Calculated defect formation energy and outward shift of the neighbours for point defects in crystals that contain gallium

Here we look at 11 point defects in crystals that contain gallium. Their defect formation energy and outward shift of the neighbours were calculated with PBEsol in VASP 6.6.1 and are given in the table.

| crystal | crystal structure | defect | defect formation energy (eV) | mean outward shift of neighbours (Å) |
|---|---|---|---|---|
| Ga3InP4 | R3m | In vacancy, cell of 31 atoms | 3.2 | −0.3 |
| GaInAs2 | Cm | As vacancy (site 2 of 6), cell of 23 atoms | 2.4 | −0.2 |
| Ga2InP3 | Cmc2_1 | P vacancy (site 3 of 3), cell of 23 atoms | 3.1 | −0.1 |
| ScGa2InO6 | R3 | Ga-on-Sc antisite, cell of 40 atoms | 4.0 | −0.1 |
| Sc2AlGaO6 | R3 | O vacancy (site 2 of 2), cell of 39 atoms | 5.5 | −0.1 |
| Ga3BSbP3 | P3m1 | P-on-Ga antisite (site 2 of 3), cell of 32 atoms | 2.2 | 0.0 |
| AlGaSbP | P3m1 | P-on-Ga antisite, cell of 36 atoms | 2.0 | 0.0 |
| YAl4GaN6 | Cm | Ga-on-Al antisite (site 4 of 4), cell of 36 atoms | 1.8 | 0.0 |
| AlGa2InO6 | R3 | Ga-on-Al antisite, cell of 40 atoms | 2.9 | 0.1 |
| GaBSb2 | R3m | Sb-on-Ga antisite, cell of 28 atoms | 2.0 | 0.3 |
| GaCuI4 | I-4 | Ga-on-Cu antisite, cell of 30 atoms | 0.5 | 0.5 |

The Ga-on-Cu antisite in GaCuI4 has the largest outward shift of the neighbours here, 0.5 Å, while the In vacancy in Ga3InP4 has the smallest outward shift of the neighbours, −0.3 Å. As a rule of thumb for this table, the defect formation energy is lower in crystals whose outward shift of the neighbours is larger. The P vacancy in Ga2InP3 and the As vacancy in GaInAs2 go against this. Although the P vacancy in Ga2InP3 has the larger outward shift of the neighbours of the two, −0.1 Å against −0.2 Å, its defect formation energy is higher, 3.1 eV against 2.4 eV. Throughout, the defects carry no charge, and the atoms added or removed are exchanged with the pure elements.